# A table of volume per atom and estimated Vickers hardness for crystals of space group Imm2

The 13 crystals of space group Imm2 in the following table are characterised by their volume per atom and estimated Vickers hardness, each value being the result of a calculation with PET-OMat-S+D3(BJ) in UPET.

```
crystal,volume per atom (Å³),estimated Vickers hardness (GPa)
Al2InAsP2,22.616,5.8
In5AsP4,26.136,4.5
Al4GaAs5,22.809,6.0
AlGa4In2P7,21.624,6.4
Al3AsP2,21.041,6.6
Al2InSbP2,24.329,4.6
Ga5AsP4,20.686,7.3
Ga3SbAsP,23.836,5.4
Al5AsP4,20.724,6.8
Ga3AsP2,21.039,7.0
Al5B2P7,17.424,9.0
Al2InP2N,18.141,7.4
AlGa4In2N7,12.450,13.1
```

The volume per atom and the estimated Vickers hardness tend to run in opposite directions: where the volume per atom is larger, the estimated Vickers hardness is mostly lower. Compare Al4GaAs5 and Al2InAsP2. Although the volume per atom of Al4GaAs5 is larger (22.809 Å³ against 22.616 Å³), its estimated Vickers hardness (6.0 GPa) is higher than the 5.8 GPa of Al2InAsP2. The 8 crystals that contain arsenic have a mean estimated Vickers hardness of 6.2 GPa, whereas the others average 8.1 GPa. The estimated Vickers hardnesses range from 4.5 GPa for In5AsP4 up to 13.1 GPa for AlGa4In2N7. Where a single element is replaced by the next one down its group, the estimated Vickers hardness goes up at some steps and down at others, as the series Al5AsP4 6.8 GPa, Ga5AsP4 7.3 GPa, In5AsP4 4.5 GPa shows.